Crystals that contain phosphorus: band gaps

For 8 crystals that contain phosphorus we calculated the band gaps with RPBE, running Quantum ESPRESSO 7.5, and the results are summarised below. The crystal structures had been relaxed beforehand with PBEsol. Unlike the other columns, the mean atomic mass comes straight from the formula rather than from the calculations.

| crystal | structure | band gap (eV) | mean atomic mass (u) |
|---|---|---|---|
| Al2InP3 | I-4m2 | 1.70 | 44 |
| Al5As4P | R3m | 1.47 | 47 |
| In2PBr | Pmn2_1 | 0.97 | 85 |
| AlB3P4 | P-4m2 | 0.48 | 23 |
| In5As3P2 | C2 | 0.15 | 86 |
| LaFe4P12 | Im-3 | 0.00 | 43 |
| AlGaPN | P3m1 | 0.00 | 35 |
| Al2BiP | R3m | 0.00 | 73 |

Across these crystals, the mean atomic mass shows no clear trend with the band gap.

Calculated with RPBE, band gaps generally come out smaller than measured ones.